This report covers 8 films with (010) faces. For each of them I calculated the electron affinity and ionisation energy with PW91 in SIESTA, and the table gives the values. I did not relax the structures in this step. They come from an earlier relaxation with PBEsol.

```
crystal            crystal structure    film  electron affinity (eV)  ionisation energy (eV)
Ba2LaTaO6(010)                  C2/m  12.1 Å                     1.9                    4.70
RbKCu2O4(010)                   Amm2  11.7 Å                     3.4                    3.56
MgZnO2(010)                     C2/m   4.5 Å                     3.9                    4.05
Ga2In2As3P(010)                   Cm  10.3 Å                     4.0                    4.92
LiAsSe2(010)                      Cc  10.8 Å                     4.3                    5.14
Ca2Ge2Te3Se3(010)                 Cm   7.2 Å                     4.3                    4.84
Ta2O5(010)                      Cmmm  13.0 Å                     4.5                    5.37
GaInN2(010)                       Cm   8.4 Å                     4.5                    5.41
```

GaInN2(010) comes out with the highest ionisation energy in the table, 5.41 eV, while the lowest ionisation energy, 3.56 eV, belongs to RbKCu2O4(010). Broadly, a crystal with a larger electron affinity also has a higher ionisation energy in these results. The trend fails for RbKCu2O4(010) and Ba2LaTaO6(010). RbKCu2O4(010) leads in electron affinity, 3.4 eV to 1.9 eV, and yet its ionisation energy of 3.56 eV is lower than the 4.70 eV of Ba2LaTaO6(010). The mean ionisation energy differs between the two groups, at 4.42 eV for the 4 crystals that contain oxygen and 5.08 eV for all others.